Crystals of space group P-42m: effective hole mass and lattice parameter c

Here are 6 crystals of space group P-42m, each with its effective hole mass and lattice parameter c. The numbers come from calculations with PBEsol, run in SIESTA 5.4.2.

```
crystal	hole mass (mₑ)	c (Å)
Al4SbAs2P	0.218	5.7766
ZnCdHg2S4	0.178	5.7355
Zn2CdHgS4	0.270	5.7088
Li2VCuS4	1.502	5.3227
Y2GaInN4	1.646	4.9194
Al2InBN4	0.544	4.2867
```

Of all the crystals here, Y2GaInN4 has the largest effective hole mass, at 1.646 mₑ. ZnCdHg2S4 has the smallest, at 0.178 mₑ. There is a clear tendency here. The lattice parameter c is usually smaller when the effective hole mass is larger. Al4SbAs2P and ZnCdHg2S4 go against this tendency. Al4SbAs2P has the larger effective hole mass, 0.218 mₑ against 0.178 mₑ. Yet its lattice parameter c is larger, 5.7766 Å against 5.7355 Å.